# Volume per atom, Fermi velocity and density of states near the Fermi level for a set of crystals that contain titanium

This table contains calculated values of volume per atom, Fermi velocity and density of states near the Fermi level for 16 crystals that contain titanium. All calculations were done in VASP using TPSS.

```
crystal      structure  volume per atom (Å³)  mean Fermi velocity (×10⁵ m/s)  DOS within 0.2 eV of the Fermi level (states/eV per atom)
TiTaCN          P4/mmm                10.431                            7.95                                                       0.35
TiAg            P4/nmm                16.973                            4.01                                                       0.46
TiAl2W            Pmmm                15.473                            4.25                                                       0.51
TiAlPtRu          P4mm                14.473                            3.37                                                       0.51
TiAl2Mo           Pmmm                15.447                            4.06                                                       0.55
TiS          NiAs type                14.770                            2.67                                                       0.55
TiH           P4_2/mmc                 9.803                            2.60                                                       0.56
TiMoSi            P3m1                15.725                            2.89                                                       0.64
TiNbAl2           Pmmm                16.253                            3.97                                                       0.64
TiP          rock salt                15.405                            5.13                                                       0.65
TiIr3       Cu3Au type                14.345                            4.73                                                       0.69
TiIrWMo          F-43m                15.175                            3.56                                                       0.76
TiCo         CsCl type                12.972                            3.87                                                       0.76
TiAlPtW           P4mm                15.221                            3.46                                                       0.78
TiPt         CsCl type                15.751                            3.90                                                       1.43
Ti2Ni     antifluorite                16.178                            1.92                                                       1.81
```

A clear trend of the volume per atom with the density of states near the Fermi level is not found for these crystals.